The table lists the change in volume per atom and gap between filled and empty levels of 15 lead-doped crystals, all calculated with HSE06 in the unnamed plane-wave code.

```
crystal	crystal structure	defect	change in volume (%)	gap between filled and empty levels (eV)
Al2Ru	Fddd	Pb-doped, cell of 48 atoms	1.721	0.000
Ag2SiTe3	Cmc2_1	Pb-doped, cell of 36 atoms	1.871	0.000
GaInTe2	I4/mcm	Pb-doped, cell of 32 atoms	-0.676	0.000
GaCd2AgTe4	I-42m	Pb-doped, cell of 32 atoms	2.473	0.000
TaAs	I4_1md	Pb-doped, cell of 36 atoms	1.686	0.000
AlAgO2	R-3m	Pb-doped, cell of 28 atoms	7.203	0.000
Cu2ZnSnSe4	I-42m	Pb-doped, cell of 40 atoms	0.534	0.476
ZnGeAs2	I-42d	Pb-doped, cell of 40 atoms	1.658	0.827
Cu2ZnSnS4	I-4	Pb-doped, cell of 32 atoms	3.971	1.066
BaAu2SnS4	C222_1	Pb-doped, cell of 32 atoms	0.360	1.333
CuBC4N4	P-43m	Pb-doped, cell of 40 atoms	6.319	1.417
ZnSnP2	I-42d	Pb-doped, cell of 40 atoms	0.506	1.506
MgO	rock salt	Pb-doped, cell of 54 atoms	4.085	3.936
MgO2	Pa-3	Pb-doped, cell of 48 atoms	4.158	4.463
CaF2	fluorite	Pb-doped, cell of 48 atoms	1.812	7.500
```

Knowing the change in volume per atom of a crystal in this table tells us little about its gap between filled and empty levels.